In this experiment the defect formation energy and maximum shift of a host atom of 14 oxygen interstitials were computed with MACE-MPA-0, and MACE 0.3.16 was used for all runs. The table collects the results.

| crystal | crystal structure | defect | defect formation energy (eV) | max. shift of a host atom (Å) |
|---|---|---|---|---|
| BaCd2SeC | P3m1 | O interstitial, −1% biaxial strain in the (0001) plane, cell of 31 atoms | -4.138 | 0.64 |
| HfZn2 | cubic Laves | O interstitial, cell of 25 atoms | -3.093 | 0.33 |
| Li3Sb | P6_3/mmc | O interstitial, cell of 25 atoms | -3.027 | 1.07 |
| KBi2 | cubic Laves | O interstitial, cell of 25 atoms | -2.040 | 0.22 |
| SrZnSbF | P4/nmm | O interstitial, cell of 33 atoms | -1.937 | 0.43 |
| AlAs | wurtzite | O interstitial, cell of 37 atoms | -1.704 | 0.80 |
| InCu3O2 | R-3m | O interstitial, cell of 25 atoms | -1.619 | 0.72 |
| NaAg2 | cubic Laves | O interstitial, cell of 25 atoms | -1.050 | 0.18 |
| Cu3Ge | P-6m2 | O interstitial, cell of 37 atoms | -1.037 | 0.18 |
| Sn3N4 | P6_3/m | O interstitial, cell of 29 atoms | 0.173 | 0.41 |
| Pt3Pb | Cu3Au type | O interstitial, cell of 33 atoms | 0.520 | 0.32 |
| SiGe3N4O2 | P1 | O interstitial, cell of 31 atoms | 0.684 | 0.54 |
| IrSnO4 | I4_1md | O interstitial, cell of 25 atoms | 1.987 | 0.75 |
| ZrHfSi2O8 | I-4m2 | O interstitial, cell of 37 atoms | 2.515 | 0.72 |

Between the maximum shift of a host atom and the defect formation energy, no consistent trend can be seen here.

The defect energies are given for neutral defects, with atoms exchanged with the pure elements.